Calculations with PBEsol, performed in the unnamed plane-wave code, provide the distance to the site's neighbours and change in volume per atom of 8 point defects in crystals that contain copper, which are shown in the table.

| crystal | crystal structure | defect | mean distance to neighbours (Å) | change in volume (%) |
|---|---|---|---|---|
| CuPN2 | I-42d | 12.5% Ge | 2.3342 | 18.65 |
| CuSbS2 | Pnma | 6.25% I | 2.6557 | 2.23 |
| Cu3N | ReO3 type | Ag-doped, cell of 32 atoms | 2.0400 | 1.75 |
| AlCuPt2 | P4/mmm | Sn-doped, cell of 32 atoms | 2.7516 | 1.66 |
| TiAlCu2 | Heusler | Sn-doped, cell of 32 atoms | 2.6833 | 1.50 |
| Al2Cu | I4/mcm | 12.5% V | 2.5621 | 1.37 |
| Cu2ZnSnSe4 | I-42m | 12.5% Ge | 2.4627 | -0.13 |
| InCuSe2 | I-42d | 25% Be | 2.2507 | -0.57 |

Among the crystals in the table, CuPN2 with 12.5% Ge has the largest change in volume per atom, at 18.65 %, and InCuSe2 with 25% Be the smallest, at -0.57 %. For the crystals listed, the change in volume per atom and the distance to the site's neighbours appear to vary independently of each other.